We calculated the densities of states near the Fermi level of 15 crystals that contain ruthenium with PBE, using ABINIT. The results are collected in the table. The mean atomic mass needed no calculation beyond the formula.

```
crystal,structure,mean atomic mass (u),DOS within 0.2 eV of the Fermi level (states/eV per atom)
AlRuBi2O6,P4/mmm,64.20,0.281
Sr2HfRuO6,I4/m,55.08,0.281
NbAlRu2,P4/mmm,80.51,0.312
ZrRu,CsCl type,96.15,0.324
Sr2TiRuO6,P4/mmm,42.02,0.351
CaRuO3,cubic perovskite,37.83,0.487
RuPb2O4,I4/mmm,82.78,0.537
Ru2AsP,Pmc2_1,77.01,0.544
CaRuSO2,P4/mmm,41.04,0.570
TiNbRu2,P4/mmm,85.73,0.798
Ir2Ru,CdI2 type,161.84,0.922
TaNbRhRu5,Pmm2,110.26,1.099
TaNbCoRu5,Pmm2,104.77,1.159
Ru2W,cubic Laves,128.66,1.315
TaAgRu2,Heusler,122.74,1.379
```

There was a general trend in the table for the mean atomic mass to be higher when the density of states near the Fermi level was higher. Comparing CaRuSO2 with NbAlRu2 gave an exception. CaRuSO2 had a higher density of states near the Fermi level, 0.570 states/eV per atom against 0.312 states/eV per atom, and still a mean atomic mass that was lower, 41.04 u against 80.51 u. The mean density of states near the Fermi level was 1.212 states/eV per atom among the 3 crystals that contain tantalum and 0.560 states/eV per atom among the rest.